**Crystals that contain tin: Fermi velocity, formation energy and density of states near the Fermi level**

The table below lists the Fermi velocity, formation energy and density of states near the Fermi level of 12 crystals that contain tin, calculated with LDA in VASP 6.6.1. The mean atomic mass is taken from the formula of each crystal, not from the calculations.

| crystal | structure | mean Fermi velocity (×10⁵ m/s) | mean atomic mass (u) | formation energy (eV/atom) | DOS within 0.2 eV of the Fermi level (states/eV per atom) |
|---|---|---|---|---|---|
| CoSnSb2 | R3m | 4.247 | 105.29 | 0.243 | 0.819 |
| Ni3Sn | Fm-3m | 5.083 | 73.70 | −0.192 | 0.638 |
| Ni2AuSn | F-43m | 6.323 | 108.27 | 0.003 | 0.561 |
| LiScAuSn | F-43m | 4.042 | 91.89 | −0.601 | 0.538 |
| NiAuPdSn | P3m1 | 4.809 | 120.20 | −0.071 | 0.477 |
| Au2PdSn | P-6m2 | 6.956 | 154.77 | −0.009 | 0.471 |
| Si2Sn | I4/mmm | 12.460 | 58.29 | 0.324 | 0.454 |
| GeSn | P2/c | 10.707 | 95.67 | 0.109 | 0.418 |
| AuSn | NiAs type | 11.413 | 157.84 | −0.210 | 0.315 |
| CuAgPdSn | F-43m | 10.622 | 99.14 | −0.152 | 0.311 |
| Ag2AuSn | Heusler | 11.152 | 132.85 | −0.006 | 0.269 |
| SnPbSb2 | P-6m2 | 6.779 | 142.36 | 0.121 | 0.259 |

In general, the density of states near the Fermi level tends to be lower where the Fermi velocity is higher, though not in every case. Si2Sn goes against this trend. Its Fermi velocity is higher than that of SnPbSb2, 12.460 ×10⁵ m/s against 6.779 ×10⁵ m/s. Yet its density of states near the Fermi level is higher, 0.454 states/eV per atom against 0.259 states/eV per atom. CoSnSb2 shows the highest density of states near the Fermi level in the table (0.819 states/eV per atom), while the lowest belongs to SnPbSb2 (0.259 states/eV per atom).